7 crystals that contain titanium were calculated with PBEsol in VASP. The table gives their Debye temperature, elastic constant C11, effective electron mass and elastic constant C12.

```
crystal             structure  elastic Debye temperature (K)  C11 (GPa)  electron mass (mₑ)  C12 (GPa)
Mg2TiGeO6                  R3                          696.6      333.7               1.356     144.13
Ti4PdPt3Ge4             P-43m                          331.4      216.1               0.542     136.62
TiSO                    P2_13                          549.6      242.8               1.070     109.70
MgTiO3       cubic perovskite                          750.7      363.4               0.311     108.47
TiPdSn           half-Heusler                          322.6      188.7               0.862     106.13
BaSrTi2O6              P4/mmm                          646.1      340.2               0.546      99.76
TiO2                   P6_222                          303.2      100.7               1.148      61.74
```

- The Debye temperature is highest for MgTiO3 at 750.7 K and lowest for TiO2 at 303.2 K.
- Crystals with a higher elastic constant C11 mostly have a higher Debye temperature as well.
- Compare BaSrTi2O6 with Mg2TiGeO6: elastic constant C11 340.2 GPa and 333.7 GPa, Debye temperature 646.1 K and 696.6 K. Here the higher elastic constant C11 comes with the lower Debye temperature.